Calculated values of net spin moment per atom and mean nearest-neighbour distance are given for 12 crystals that contain copper. The calculations used rev-vdW-DF2 in VASP. The mean atomic mass column follows directly from each formula and was not calculated.

| crystal | net moment per atom (μB) | mean atomic mass (u) | mean nearest-neighbour distance (Å) |
|---|---|---|---|
| Ni4Cu5Pt (P4/mmm) | 0.12 | 74.76 | 2.460 |
| CuSe2O5 (C2/c) | 0.12 | 37.69 | 1.758 |
| CdCu2Pb3O6 (P4mm) | 0.02 | 79.76 | 2.149 |
| CuSnO3 (Pmma) | 0.20 | 46.05 | 2.052 |
| CoCuTe3 (C2/m) | 0.11 | 101.06 | 2.581 |
| FeCuSO (P4/nmm) | 0.99 | 41.86 | 2.156 |
| Fe3Cu3Se5S (P3m1) | 0.62 | 65.42 | 2.333 |
| CuCl2 (Pnnm) | 0.30 | 44.82 | 2.267 |
| CdCuGe2O4 (P4mm) | 0.11 | 48.15 | 2.072 |
| CuGe2Pb3O6 (P4mm) | 0.01 | 77.20 | 2.161 |
| ZnCdCuO3 (P4mm) | 0.02 | 48.22 | 2.044 |
| VCuTeSe (Pmm2) | 0.00 | 80.26 | 2.468 |

FeCuSO has the largest net spin moment per atom (0.99 μB), while VCuTeSe has the smallest net spin moment per atom (0.00 μB). The net spin moment per atom and the mean atomic mass broadly run in opposite directions: crystals with a larger net spin moment per atom generally have a lower mean atomic mass. Compare Fe3Cu3Se5S with CuSe2O5: the net spin moment per atom is 0.62 μB against 0.12 μB, so larger for Fe3Cu3Se5S, while the mean atomic mass of Fe3Cu3Se5S is higher, 65.42 u against 37.69 u.